Calculations with WC in GPAW gave the minimum direct gap and electron affinity of 8 films with (10-10) faces. The table below shows the results. The crystal structures had been relaxed with PBEsol before these calculations.

```
crystal        crystal structure    film  minimum direct gap (eV)  electron affinity (eV)
ScAuO2(10-10)           P6_3/mmc  13.9 Å                     2.11                     3.3
AlAs(10-10)             wurtzite  17.4 Å                     1.59                     3.9
ZnSe(10-10)             wurtzite  10.3 Å                     1.72                     4.0
InSb(10-10)             wurtzite  15.9 Å                     0.43                     4.0
CdTe(10-10)             wurtzite  15.8 Å                     1.15                     4.1
BP(10-10)               wurtzite  13.8 Å                     1.50                     4.3
InAs(10-10)             wurtzite  14.9 Å                     0.39                     4.5
SiO2(10-10)               P3_221  11.4 Å                     2.63                     4.8
```

The electron affinity ranges from 3.3 eV for ScAuO2(10-10) to 4.8 eV for SiO2(10-10). In this table, the minimum direct gap and the electron affinity show no clear relation.